Calculated mean nearest-neighbour distance, density and band gap for crystals that contain fluorine

Calculations with PBEsol in GPAW supplied the mean nearest-neighbour distance, density and band gap shown for the 10 crystals that contain fluorine in this table. It should be kept in mind that calculations like these cannot tell whether all of the crystals are realisable, and some have never been made.

```
crystal            structure  mean nearest-neighbour distance (Å)  density (g/cm³)  band gap (eV)
PdF4                  I4_1md                                1.891            4.744            0.8
KCuF3       cubic perovskite                                2.170            4.117            0.0
Ba2Na2H3F3             P-4m2                                2.253            4.223            3.3
VCuI2F                  P2/m                                2.412            5.619            0.0
Li4NiF7                F-43m                                1.843            2.563            0.0
Cs2BrF                P4/mmm                                3.393            3.872            4.3
RbK2BiF6               Fm-3m                                2.515            3.558            4.1
CuF              zinc blende                                2.070            5.021            0.0
KNaNiF4                 I4mm                                2.105            3.374            0.5
CsF                CsCl type                                3.111            5.443            6.0
```

Taking only the 3 crystals that contain copper, the band gap averages 0.0 eV, whereas the others average 2.7 eV. The band gap and the mean nearest-neighbour distance move largely in step, and a larger mean nearest-neighbour distance is found mostly among the crystals whose band gap is larger. Among the crystals that break the pattern are PdF4 and VCuI2F, where a larger band gap for PdF4 (0.8 eV against 0.0 eV) goes with a smaller mean nearest-neighbour distance (1.891 Å against 2.412 Å).